### Results for sheets that contain tellurium: electron affinity and band gap

The electron affinity and band gap given here for 11 sheets that contain tellurium were obtained by calculation, with r2SCAN as the method and VASP as the code. The geometries entering the workflow had already been relaxed using r2SCAN+rVV10, not the method of the property calculations.

```
crystal	form	electron affinity (eV)	band gap (eV)
SnTe	single layer	3.245	0.9
WTe2	2 layers	3.692	1.1
WMoTe4	3 layers	3.791	1.1
MoTe4Br	2 layers	3.966	1.2
SnSb2Te4	single layer	4.141	0.8
GeSnSb4Te8	single layer	4.156	0.6
GeBi2Te4	2 layers	4.182	0.9
PbSb2Te4	single layer	4.194	1.0
GeSnBi4Te8	2 layers	4.227	0.8
SnBiSbTe4	2 layers	4.265	0.6
Sb4Te3Se3	single layer	4.706	0.4
```

The two properties tend to move in opposite directions: where the band gap is larger, the electron affinity is usually smaller. A counterexample appears with MoTe4Br and SnTe: with 1.2 eV against 0.9 eV, MoTe4Br has the larger band gap, and still its electron affinity is larger, at 3.966 eV compared with 3.245 eV. The comparison of PbSb2Te4 with SnSb2Te4 gives another exception. Although the band gap of PbSb2Te4 is larger at 1.0 eV, against 0.8 eV for SnSb2Te4, its electron affinity of 4.194 eV is larger than the 4.141 eV found for SnSb2Te4. Of the crystals in the table, MoTe4Br has the largest band gap, at 1.2 eV, and Sb4Te3Se3 the smallest band gap, at 0.4 eV. The 5 crystals that contain antimony have a mean band gap of 0.7 eV, while the remaining crystals average 1.0 eV.